### Calculated ionisation energy, electron affinity and surface energy of films that contain indium

We calculate the ionisation energy, electron affinity and surface energy of 11 films that contain indium with r2SCAN in VASP, and the table below gives the results.

\begin{tabular}{lrrrrr}
\hline
crystal & crystal structure & film & ionisation energy (eV) & electron affinity (eV) & surface energy (J/m²) \\
\hline
Ga2In3As5(11-20) & R3m & 8.4 Å & 5.2 & 3.9 & 0.556 \\
AlInAs2(11-20) & R3m & 8.4 Å & 5.4 & 3.9 & 0.650 \\
ScInO3(11-20) & R3c & 5.4 Å & 6.7 & 4.3 & 1.520 \\
GaInSb2(11-20) & R3m & 4.5 Å & 5.0 & 3.8 & 0.388 \\
MgInBr3(001) & Pnma & 22.7 Å & 5.9 & 3.6 & 0.076 \\
In3AsP2(11-20) & P3m1 & 4.3 Å & 5.5 & 3.5 & 0.537 \\
AlIn2AsP2(010) & Cm & 10.3 Å & 5.5 & 4.1 & 0.739 \\
In3As2P(100) & Imm2 & 6.4 Å & 5.2 & 4.4 & 0.657 \\
InCuSeS(010) & Cc & 4.0 Å & 5.6 & 3.8 & 0.386 \\
GaInP2(11-20) & R3m & 6.0 Å & 5.5 & 4.7 & 0.796 \\
InCdSbS(11-20) & R3m & 8.8 Å & 5.3 & 3.8 & 0.317 \\
\hline
\end{tabular}

The electron affinity is largest for GaInP2(11-20), at 4.7 eV, and smallest for In3AsP2(11-20), at 3.5 eV. As a tendency, the table pairs a larger electron affinity with a higher surface energy. InCdSbS(11-20) and In3AsP2(11-20) go against this tendency: InCdSbS(11-20) has the larger electron affinity (3.8 eV against 3.5 eV), yet its surface energy is lower, 0.317 J/m² against 0.537 J/m².